Maximum shift of a host atom and defect formation energy for a set of point defects in crystals that contain aluminium

The maximum shift of a host atom and defect formation energy of 13 point defects in crystals that contain aluminium were computed with PBE in VASP 6.6.1. The table collects the results.

| crystal | crystal structure | defect | max. shift of a host atom (Å) | defect formation energy (eV) |
|---|---|---|---|---|
| AlGa2N3 | P6_3mc | Ga vacancy (site 2 of 2), cell of 35 atoms | 0.24 | 6.986 |
| Y2ScAlN4 | R-3m | Y vacancy, cell of 31 atoms | 0.16 | 7.910 |
| Al3Pd4Si | R3 | Al-on-Si antisite, cell of 32 atoms | 0.05 | -1.046 |
| AlGaS3 | C2/m | S vacancy (next to 1 Al and 2 Ga), cell of 29 atoms | 0.52 | 1.674 |
| AlInO3 | R32 | Al-on-In antisite, cell of 40 atoms | 0.26 | -3.405 |
| Al2NiCu | P4/mmm | Ni-on-Al antisite, cell of 32 atoms | 0.16 | 0.340 |
| TiAl6W | P4/mmm | Ti vacancy, cell of 31 atoms | 0.12 | 2.700 |
| NbAlFe2 | Heusler | Nb vacancy, cell of 31 atoms | 0.04 | 4.498 |
| Al2CuAgO4 | P-6m2 | Cu-on-Al antisite, cell of 32 atoms | 0.09 | 6.476 |
| Al | fcc | O interstitial, cell of 28 atoms | 0.13 | -3.428 |
| AlGa4As5 | R3m | Ga-on-As antisite (site 1 of 5), cell of 30 atoms | 0.05 | 1.916 |
| AlGaIn2S6 | R3 | Ga-on-In antisite (site 2 of 2), cell of 30 atoms | 0.13 | 0.084 |
| GaAlP2 | P-4m2 | P vacancy, cell of 31 atoms | 0.25 | 3.829 |

The maximum shift of a host atom ranges from 0.04 Å for the Nb vacancy in NbAlFe2 to 0.52 Å for the S vacancy in AlGaS3. In this set, the defect formation energy does not follow the maximum shift of a host atom in any clear way. For the 5 crystals that contain gallium, the mean maximum shift of a host atom is 0.24 Å, against 0.13 Å for the rest.

The defects are neutral. Their energies are for atoms exchanged with the pure elements.